Films with (001) faces: surface energy and density of states near the Fermi level

The 16 films with (001) faces in this table are compared by surface energy and density of states near the Fermi level. The calculations used r2SCAN and were run in GPAW.

```
crystal	crystal structure	film	surface energy (J/m²)	DOS within 0.2 eV of the Fermi level (states/eV per atom)
CuS2(001)	Pa-3	5.7 Å	0.32	0.8
Sr(001)	bcc	11.7 Å	0.37	1.6
LuBi(001)	rock salt	9.2 Å	0.56	0.1
CaAg(001)	Cmcm	18.3 Å	0.73	0.5
YAs(001)	rock salt	11.5 Å	0.74	0.0
LaC2(001)	I4/mmm	6.5 Å	0.86	0.3
InN(001)	rock salt	14.0 Å	1.01	0.1
PtSi(001)	Pnma	11.8 Å	1.58	0.3
ZrN(001)	rock salt	9.1 Å	1.62	0.5
Pd(001)	fcc	17.6 Å	1.72	2.0
HfTa2C3(001)	I4/mmm	13.5 Å	1.74	0.3
Hf2NbC3(001)	I4/mmm	20.4 Å	1.82	0.2
Zr2N(001)	rutile	8.2 Å	2.34	0.8
CoWP(001)	Pnma	6.7 Å	2.58	0.6
IrW(001)	Pmma	19.2 Å	2.64	0.7
W3Mo2(001)	C2/m	14.9 Å	3.52	0.6
```

The surface energy is highest for W3Mo2(001) (3.52 J/m²) and lowest for CuS2(001) (0.32 J/m²). Here the surface energy and the density of states near the Fermi level do not vary together in any recognizable way.